**Ionisation energy, electron affinity and minimum direct gap of films that contain sulfur**

For 10 films that contain sulfur, the ionisation energy, electron affinity and minimum direct gap given below were calculated with PBE, using PySCF. The crystal structures were relaxed beforehand with PBEsol, a different method from the one used for these values.

| crystal | crystal structure | film | ionisation energy (eV) | electron affinity (eV) | minimum direct gap (eV) |
|---|---|---|---|---|---|
| CaS(001) | rock salt | 5.6 Å | 4.9 | 2.2 | 2.75 |
| ZnS(110) | zinc blende | 3.8 Å | 6.1 | 3.2 | 2.90 |
| PbS(001) | rock salt | 14.8 Å | 4.2 | 3.4 | 0.74 |
| Pb2TeS(11-20) | R-3m | 8.7 Å | 4.7 | 3.6 | 1.16 |
| Sn2TeS(11-20) | R-3m | 4.3 Å | 4.7 | 3.6 | 1.33 |
| Cd2TeS(11-20) | P3m1 | 6.5 Å | 5.6 | 3.8 | 1.86 |
| CdS(11-20) | wurtzite | 8.3 Å | 6.1 | 4.1 | 1.97 |
| CdHgS2(11-20) | R3m | 6.2 Å | 5.7 | 4.3 | 1.35 |
| SnS2(001) | Fd-3m | 5.2 Å | 5.7 | 4.6 | 1.35 |
| CdHg2Te2S(010) | – | 14 Å, S at the surface | 5.2 | 4.9 | 0.28 |

Among the crystals, the 4 that contain cadmium average 5.7 eV in ionisation energy, against 5.0 eV for the remainder. The table shows a tendency for the minimum direct gap to rise with the ionisation energy. Contrary to this tendency, the minimum direct gap of CdHgS2(11-20) (1.35 eV) is smaller than that of CaS(001) (2.75 eV), even though the ionisation energy of CdHgS2(11-20) (5.7 eV) is higher than that of CaS(001) (4.9 eV).